This brief covers 10 crystals of three elements. Their degree of spin polarisation near the Fermi level, density of states near the Fermi level and maximum atomic spin moment were calculated with revPBE, run in SIESTA 5.4.2. Before the calculations, the structures were relaxed using PBEsol. Mean atomic masses are given for reference and follow from the formulae.

\begin{tabular}{lrrrrr}
\hline
crystal & structure & degree of spin polarisation (\%) & mean atomic mass (u) & DOS within 0.2 eV of the Fermi level (states/eV per atom) & max. spin moment of an atom (μB) \\
\hline
K2MoCl6 & Fm-3m & 100 & 42.98 & 0.6 & 1.67 \\
VSbO4 & Cmmm & 82 & 39.45 & 0.5 & 1.68 \\
CoCu3Ag & Imm2 & 67 & 71.49 & 0.8 & 1.61 \\
Co3Ag3Sn2 & P4mm & 67 & 92.23 & 1.1 & 1.67 \\
FeRu2Sn & Heusler & 64 & 94.17 & 0.5 & 3.17 \\
InCoAu & P6\_3/mmc & 55 & 123.57 & 1.0 & 0.90 \\
SrFe2O3 & Cmmm & 55 & 41.22 & 0.7 & 2.87 \\
VNi2Sn & Heusler & 45 & 71.76 & 1.3 & 1.14 \\
MnIrSb & half-Heusler & 45 & 122.97 & 0.5 & 3.28 \\
CoPtW6 & Pm-3 & 14 & 169.63 & 1.0 & 1.07 \\
\hline
\end{tabular}

As a tendency, a larger maximum atomic spin moment goes with a lower density of states near the Fermi level. Compare VNi2Sn with InCoAu: the maximum atomic spin moment is 1.14 μB against 0.90 μB, so larger for VNi2Sn, while the density of states near the Fermi level of VNi2Sn is higher, 1.3 states/eV per atom against 1.0 states/eV per atom. A similar maximum atomic spin moment does not mean a similar density of states near the Fermi level. For VSbO4 and Co3Ag3Sn2 the maximum atomic spin moment is 1.68 μB and 1.67 μB, but the density of states near the Fermi level is 0.5 states/eV per atom and 1.1 states/eV per atom.